Calculated mean nearest-neighbour distance, shear modulus and maximum zone-centre phonon frequency without LO shift in crystals of three elements

Calculated mean nearest-neighbour distance, shear modulus and maximum zone-centre phonon frequency without LO shift are given here for 21 crystals of three elements. The method is SevenNet-l3i5, and the program is SevenNet 0.13.0.

```
crystal      structure  mean nearest-neighbour distance (Å)  shear modulus (GPa)  max. phonon at Γ, no LO shift (cm⁻¹)
MgSnBi2            R3m                               2.9325                    3                                 210.0
NaLiSe    half-Heusler                               2.8100                   12                                 233.3
ZrPtGe    half-Heusler                               2.6892                   35                                 188.9
VWSi4             C2/m                               2.5785                   91                                 432.3
ZrHf3Si8          Amm2                               2.5732                   71                                 410.6
CoNiPd2             Cm                               2.5424                   59                                 264.8
MgHg2S3           P3m1                               2.5341                   15                                 324.6
Al8CoNi3        P4/mmm                               2.4392                   27                                 333.1
FeBiCl          Pmn2_1                               2.4259                   13                                 314.0
LiNbS3             R-3                               2.4190                   15                                 371.8
Al4AsP3           Amm2                               2.3898                   38                                 403.5
HfNb2C3           C2/m                               2.2523                  166                                 677.5
LuYF6             P2/m                               2.2252                   43                                 460.3
Sc3In5N8          P222                               2.1327                   44                                 592.4
HfMo4N5           C2/m                               2.1275                   45                                 608.9
LiScF4            R-3m                               2.1247                   29                                 492.0
Al3NiN           Pm-3m                               2.1117                   64                                 562.4
V4CN3            Pm-3m                               2.0636                   67                                 525.8
TiV3O8            C2/m                               1.9332                   85                                 739.8
Al2CO              R3m                               1.9269                   62                                 771.9
Si8Ge3C5            Pm                               1.9250                   52                                 889.0
```

A higher shear modulus mostly goes with a higher maximum zone-centre phonon frequency without LO shift. This is a tendency, not a strict rule. One exception is VWSi4. Its shear modulus of 91 GPa exceeds the 52 GPa of Si8Ge3C5. Its maximum zone-centre phonon frequency without LO shift, 432.3 cm⁻¹, is nevertheless lower than the 889.0 cm⁻¹ of Si8Ge3C5. The shear modulus ranges from 3 GPa for MgSnBi2 to 166 GPa for HfNb2C3.